# Calculated density of states near the Fermi level and maximum shift of a host atom of point defects in crystals that contain zirconium

Listed below are 8 point defects in crystals that contain zirconium with their density of states near the Fermi level and maximum shift of a host atom. The values were calculated in the unnamed code at the PBEsol level.

| crystal | crystal structure | defect | DOS within 0.4 eV of the Fermi level (states/eV per atom) | max. shift of a host atom (Å) |
|---|---|---|---|---|
| ZrTi4N5 | R-3m | N interstitial, cell of 41 atoms | 0.369 | 0.65 |
| Zr4O | R-3 | O interstitial, cell of 31 atoms | 0.637 | 0.04 |
| Zr6Al2Fe | P-62m | Al-on-Zr antisite (14-fold site), cell of 27 atoms | 0.999 | 0.04 |
| Zr5Al2C3 | R-3m | C-on-Al antisite, cell of 30 atoms | 0.375 | 0.18 |
| Zr2Fe | I4/mcm | Fe vacancy, cell of 23 atoms | 1.176 | 0.03 |
| ZrCo2Si2 | I4/mmm | Co-on-Si antisite, cell of 25 atoms | 0.640 | 0.06 |
| Zr2HfTiSi4 | Pm | O interstitial, cell of 33 atoms | 0.377 | 0.16 |
| Zr2HfTi2N5 | C2/m | Ti vacancy, cell of 29 atoms | 0.274 | 0.15 |

The maximum shift of a host atom ranged from 0.03 Å for the Fe vacancy in Zr2Fe to 0.65 Å for the N interstitial in ZrTi4N5. Where the maximum shift of a host atom was larger, the density of states near the Fermi level was usually lower. The C-on-Al antisite in Zr5Al2C3 and the Ti vacancy in Zr2HfTi2N5 went against this. With a maximum shift of a host atom of 0.18 Å, the C-on-Al antisite in Zr5Al2C3 exceeded the Ti vacancy in Zr2HfTi2N5, at 0.15 Å, yet the density of states near the Fermi level of the C-on-Al antisite in Zr5Al2C3 was 0.375 states/eV per atom and thus higher than the 0.274 states/eV per atom of the Ti vacancy in Zr2HfTi2N5. Averaged over the 3 crystals that contain titanium, the maximum shift of a host atom was 0.32 Å. For the rest it was 0.07 Å.